### Calculated band gap and mean nearest-neighbour distance for films with (11-20) faces

We calculated band gap and mean nearest-neighbour distance for 10 films with (11-20) faces. The method was PBEsol, and the program was SIESTA 5.4.2.

<table>
<tr><th>crystal</th><th>crystal structure</th><th>film</th><th>band gap (eV)</th><th>mean nearest-neighbour distance (Å)</th></tr>
<tr><td>CdHgTeS(11-20)</td><td>P3m1</td><td>6.6 Å</td><td>1.54</td><td>2.58</td></tr>
<tr><td>PtTeSe(11-20)</td><td>P3m1</td><td>5.9 Å</td><td>0.00</td><td>2.54</td></tr>
<tr><td>Ti2Nb(11-20)</td><td>–</td><td>9 Å, Nb at the surface</td><td>0.00</td><td>2.71</td></tr>
<tr><td>Ti2Al(11-20)</td><td>–</td><td>9 Å, Al at the surface</td><td>0.00</td><td>2.79</td></tr>
<tr><td>Ca2N(11-20)</td><td>R-3m</td><td>3.6 Å</td><td>0.00</td><td>2.18</td></tr>
<tr><td>BN(11-20)</td><td>wurtzite</td><td>5.1 Å</td><td>3.82</td><td>1.47</td></tr>
<tr><td>TaP(11-20)</td><td>WC type</td><td>6.6 Å</td><td>0.00</td><td>2.46</td></tr>
<tr><td>TlAuP2(11-20)</td><td>R3m</td><td>6.1 Å</td><td>0.00</td><td>2.37</td></tr>
<tr><td>Pb2SeS(11-20)</td><td>R-3m</td><td>8.6 Å</td><td>1.15</td><td>2.80</td></tr>
<tr><td>Li4BrCl3(11-20)</td><td>R-3m</td><td>9.3 Å</td><td>4.73</td><td>2.48</td></tr>
</table>

In these data, the mean nearest-neighbour distance does not follow the band gap in any clear way. The mean nearest-neighbour distance ranges from 1.47 Å for BN(11-20) to 2.80 Å for Pb2SeS(11-20).